# Net spin moment per atom and density of states near the Fermi level of crystals of space group Fm-3m

The net spin moment per atom and density of states near the Fermi level given here for 10 crystals of space group Fm-3m were obtained by calculation, using r2SCAN as implemented in GPAW 26.7.0. The mean atomic mass needs no calculation. It is given by the formula of each crystal.

| crystal | net moment per atom (μB) | mean atomic mass (u) | DOS within 0.2 eV of the Fermi level (states/eV per atom) |
|---|---|---|---|
| HfFeIr6 | 0.443 | 173 | 0.9 |
| Cs2MoBr6 | 0.222 | 93 | 0.7 |
| HfTiBr6 | 0.250 | 88 | 0.6 |
| Sr2CrPbO6 | 0.200 | 53 | 0.5 |
| Ba2FeMoO6 | 0.400 | 52 | 0.2 |
| Sr2CoWO6 | 0.300 | 51 | 0.4 |
| Sr2HfCrO6 | 0.200 | 50 | 0.4 |
| Sr2CrSnO6 | 0.200 | 44 | 0.4 |
| Sr2CrGeO6 | 0.200 | 40 | 0.4 |
| NaMoF6 | 0.125 | 29 | 1.0 |

There is a tendency, with some exceptions, for the mean atomic mass to be higher in crystals where the net spin moment per atom is larger. Compare Ba2FeMoO6 with Cs2MoBr6. Although Ba2FeMoO6 has the larger net spin moment per atom (0.400 μB, against 0.222 μB for Cs2MoBr6), its mean atomic mass of 52 u is lower than the 93 u of Cs2MoBr6. Of all crystals in the table, HfFeIr6 has the largest net spin moment per atom (0.443 μB) and NaMoF6 the smallest (0.125 μB). Not every crystal here is known to be makeable. Calculations like these cannot settle that, and some of the crystals exist only on paper.